We calculate the effective electron mass and band gap of 9 crystals of space group I-42m with PBE, running VASP, and collect the results in this table. A prior relaxation with PBEsol provides the crystal structures for these calculations.

| crystal | electron mass (mₑ) | band gap (eV) |
|---|---|---|
| Zr3TiO8 | 2.801 | 3.400 |
| TiAl2PbO6 | 1.444 | 0.845 |
| HfAl2PbO6 | 1.010 | 2.413 |
| BaSrZr2O6 | 0.722 | 3.596 |
| LaYAl2O6 | 0.648 | 3.703 |
| BaSrHf2O6 | 0.638 | 3.973 |
| Al2GaBN4 | 0.393 | 3.105 |
| ZnCu2GeS4 | 0.121 | 0.455 |
| MgZn2HgTe4 | 0.089 | 1.015 |

The table's largest band gap belongs to BaSrHf2O6 (3.973 eV), its smallest to ZnCu2GeS4 (0.455 eV). Knowing the band gap of a crystal here tells little about its effective electron mass. The 6 crystals that contain oxygen have a mean band gap of 2.988 eV. The others average 1.525 eV.